## Crystals of space group P4/mmm: density of states near the Fermi level, density and volume per atom

The 12 crystals of space group P4/mmm in this table are compared by density of states near the Fermi level, density and volume per atom. The calculations used PBE+D3(BJ) and were run in VASP.

```
crystal    DOS within 0.2 eV of the Fermi level (states/eV per atom)  density (g/cm³)  volume per atom (Å³)
Tl2BiSb                                                          0.5            10.39                29.539
AgSn                                                             0.4             8.85                21.256
AuSe3                                                            0.4             8.38                21.504
VWSe2N2                                                          0.7             8.29                14.042
CdCuO2                                                           0.2             7.41                11.657
Ga2Cu                                                            0.3             7.40                15.185
ZnCdO2                                                           0.1             7.11                12.257
ZnCdSn2O4                                                        0.2             7.03                14.140
GaCuS2                                                           0.4             5.31                15.419
AlInO2                                                           0.2             5.06                14.249
MgCuO2                                                           0.2             4.97                10.019
Na5PF2                                                           0.1             1.91                20.005
```

In most of the table, where the density of states near the Fermi level is higher, the density is higher as well. Compare GaCuS2 (density of states near the Fermi level 0.4 states/eV per atom, density 5.31 g/cm³) with CdCuO2 (density of states near the Fermi level 0.2 states/eV per atom, density 7.41 g/cm³). The density of states near the Fermi level is higher for GaCuS2, but the density is lower, contrary to the tendency. The density is highest for Tl2BiSb (10.39 g/cm³) and lowest for Na5PF2 (1.91 g/cm³).